Using VASP 6.6.1 with r2SCAN+D3(BJ), we obtained the minimum direct gap, energy above the bulk and layer spacing of 11 sheets that contain antimony, listed below.

| crystal | form | minimum direct gap (eV) | energy above the bulk (J/m²) | layer spacing (Å) |
|---|---|---|---|---|
| In2SbI | 2 layers | 0.895 | 0.221 | 8.956 |
| Bi3SbTe6 | 2 layers | 0.809 | 0.321 | 10.491 |
| BiSb3Te4Se2 | 2 layers | 0.662 | 0.321 | 10.210 |
| BiSb5Te9 | 2 layers | 0.657 | 0.318 | 10.417 |
| BiSbTe3 | 3 layers | 0.605 | 0.330 | 10.417 |
| BiSb3Te5Se | 2 layers | 0.599 | 0.330 | 10.329 |
| BiSbTe2Se | 3 layers | 0.554 | 0.302 | 10.240 |
| BiSbSe3 | 3 layers | 0.539 | 0.325 | 9.738 |
| Sb4Te2Se3S | 2 layers | 0.502 | 0.375 | 9.866 |
| InSbTe2Se | 2 layers | 0.488 | 0.356 | 10.019 |
| GaSb3Te2SeS3 | 2 layers | 0.252 | 0.337 | 9.421 |

Among these crystals, In2SbI has the largest minimum direct gap (0.895 eV) and GaSb3Te2SeS3 the smallest (0.252 eV). The energy above the bulk and the minimum direct gap broadly move in opposite directions: where the energy above the bulk is higher, the minimum direct gap is mostly smaller. Compare Bi3SbTe6 and BiSbTe2Se: the energy above the bulk is higher for Bi3SbTe6 (0.321 J/m² against 0.302 J/m²), while the minimum direct gap of Bi3SbTe6 is larger (0.809 eV against 0.554 eV). Sb4Te2Se3S and GaSb3Te2SeS3 do not follow the tendency either, since Sb4Te2Se3S has the higher energy above the bulk (0.375 J/m² vs. 0.337 J/m²) while its minimum direct gap is larger than that of GaSb3Te2SeS3 (0.502 eV vs. 0.252 eV). With almost equal energies above the bulk of 0.321 J/m² and 0.325 J/m², Bi3SbTe6 and BiSbSe3 still differ clearly in minimum direct gap: 0.809 eV against 0.539 eV. For the 7 crystals that contain selenium, the minimum direct gap averages 0.514 eV. The other crystals average 0.742 eV.